Results for crystals of space group I-42m: minimum optical phonon frequency, volume per atom, maximum zone-centre phonon frequency without LO shift and formation energy

The values below were calculated, not measured. They cover minimum optical phonon frequency, volume per atom, maximum zone-centre phonon frequency without LO shift and formation energy for 7 crystals of space group I-42m and were obtained with MACE-MPA-0 in MACE.

```
crystal    min. optical phonon at Γ (cm⁻¹)  volume per atom (Å³)  max. phonon at Γ, no LO shift (cm⁻¹)  formation energy (eV/atom)
Li2ZnSnS4                               93                  21.7                                378.46                       -0.90
Zr2HfTiO8                               89                  11.4                                720.30                       -3.47
Zr2HfSnO8                               35                  11.7                                695.69                       -3.09
BaCaZr2O6                             -111                  14.5                                744.76                       -3.35
KGe2BiO6                              -155                  11.5                                655.00                       -1.56
LaLuAl2O6                             -155                  10.6                                748.07                       -3.43
SrZrAl2O6                             -240                  10.5                                730.93                       -3.14
```

Where the formation energy was higher, the maximum zone-centre phonon frequency without LO shift was mostly lower. BaCaZr2O6 and Zr2HfTiO8 did not fit the tendency. BaCaZr2O6 had the higher formation energy, -3.35 eV/atom against -3.47 eV/atom, and still the higher maximum zone-centre phonon frequency without LO shift, 744.76 cm⁻¹ against 720.30 cm⁻¹. A mean formation energy of -3.26 eV/atom was found for the 4 crystals that contain zirconium, and of -1.96 eV/atom for the others.

The phonon frequencies in the table were recorded with imaginary modes given as negative values. A negative value therefore indicated that the structure was unstable in this form.